### The density, density of states near the Fermi level and lattice parameter a of crystals of the CsCl type

Using GPAW 26.7.0 and the PBEsol method, we computed the density, density of states near the Fermi level and lattice parameter a for 10 crystals of the CsCl type, and the table gathers them in one place. Unlike the other columns, the mean atomic mass requires no calculation of the crystal. The formula alone fixes it.

```
crystal  density (g/cm³)  DOS within 0.2 eV of the Fermi level (states/eV per atom)  mean atomic mass (u)  a (Å)
CuRh              10.884                                                        1.4                  83.2  2.939
CuPt              16.206                                                        1.0                 129.3  2.981
PtSi              13.064                                                        0.3                 111.6  3.050
CuAu              15.034                                                        0.3                 130.3  3.064
MgCu               4.835                                                        0.3                  43.9  3.113
PdGe               9.780                                                        0.5                  89.5  3.121
InF                6.390                                                        0.0                  66.9  3.264
ZrZn               7.300                                                        0.3                  78.3  3.290
ScAg               6.572                                                        0.8                  76.4  3.380
AlSb               5.726                                                        0.5                  74.4  3.507
```

Crystals with a larger lattice parameter a tend to have a lower density. Compare ZrZn and MgCu: the lattice parameter a is larger for ZrZn (3.290 Å, against 3.113 Å), while the density is higher (7.300 g/cm³, against 4.835 g/cm³). The crystals MgCu and PdGe have nearly the same lattice parameter a, 3.113 Å and 3.121 Å, yet their density differs clearly: 4.835 g/cm³ against 9.780 g/cm³.